## Comparing films that contain silicon by density of states near the Fermi level and mean nearest-neighbour distance

Below you will find 10 films that contain silicon. Their density of states near the Fermi level and mean nearest-neighbour distance were calculated with PBE, and Quantum ESPRESSO was the program used.

| crystal | crystal structure | film | DOS within 0.2 eV of the Fermi level (states/eV per atom) | mean nearest-neighbour distance (Å) |
|---|---|---|---|---|
| Si4SeO7(110) | – | 12 Å, Se at the surface | 0.094 | 1.6624 |
| NbSiC2(11-20) | P6_3mc | 6.4 Å | 0.322 | 1.8918 |
| CoAuSi2(100) | Pmn2_1 | 7.0 Å | 0.575 | 2.2925 |
| Co2NiSi6(101) | I4/mmm | 11.1 Å | 0.382 | 2.2987 |
| Ni2SiGe(010) | Pmc2_1 | 17.3 Å | 0.436 | 2.3089 |
| HfVSi4(010) | Amm2 | 5.4 Å | 0.738 | 2.4968 |
| Hf2PdSi3(001) | – | 8 Å, Pd at the surface | 0.645 | 2.5155 |
| ZrHfSi4(100) | Pmma | 7.3 Å | 0.412 | 2.5254 |
| HfTaSi(110) | Fmmm | 6.7 Å | 0.996 | 2.6554 |
| Ca2AgSi(010) | – | 8 Å, Ag at the surface | 0.594 | 2.8085 |

One trend stands out: when the mean nearest-neighbour distance is larger, the density of states near the Fermi level is in most cases higher too. Looking closely, ZrHfSi4(100) and CoAuSi2(100) do not fit the pattern. The mean nearest-neighbour distance is 2.5254 Å for ZrHfSi4(100) and 2.2925 Å for CoAuSi2(100), while the density of states near the Fermi level is 0.412 states/eV per atom for ZrHfSi4(100) and 0.575 states/eV per atom for CoAuSi2(100), so the density of states near the Fermi level of ZrHfSi4(100) is lower. Looking down the column, Ca2AgSi(010) has the largest mean nearest-neighbour distance in the table (2.8085 Å), while Si4SeO7(110) has the smallest (1.6624 Å).